**Crystals that contain tellurium and their calculated formation energy, mean nearest-neighbour distance and minimum direct gap**

Calculations with VASP 6.6.1 at the PBE+D3(BJ) level supply the formation energy, mean nearest-neighbour distance and minimum direct gap of the 10 crystals that contain tellurium assembled in the table.

```
crystal	structure	formation energy (eV/atom)	mean nearest-neighbour distance (Å)	minimum direct gap (eV)
HfGeTe4	Cmc2_1	-0.46	2.74	0.2
In8TeSe4S3	P3m1	-0.47	2.64	0.2
W3MoTeS7	Cm	-0.84	2.43	1.5
WMoTeSe3	P2/m	-0.49	2.56	1.0
BiTeF	P6_3mc	-1.12	2.71	1.4
WMoTe2S2	Cm	-0.52	2.51	1.2
AsPTe3	C2/m	0.05	2.69	0.3
BiTeI	P3m1	-0.50	3.12	1.2
ZnPbTe2	P-6m2	-0.11	2.79	0.6
La4Te3S3	R3m	-1.75	3.01	1.0
```

Averaged over the 3 crystals that contain molybdenum, the minimum direct gap is 1.2 eV, while the other crystals average 0.7 eV. Taken together, the entries show the formation energy falling as the minimum direct gap grows in most cases, so that a larger minimum direct gap mostly goes with a lower formation energy. A counterexample is provided by W3MoTeS7, whose minimum direct gap is larger than that of La4Te3S3 (1.5 eV against 1.0 eV) while its formation energy is higher (-0.84 eV/atom against -1.75 eV/atom).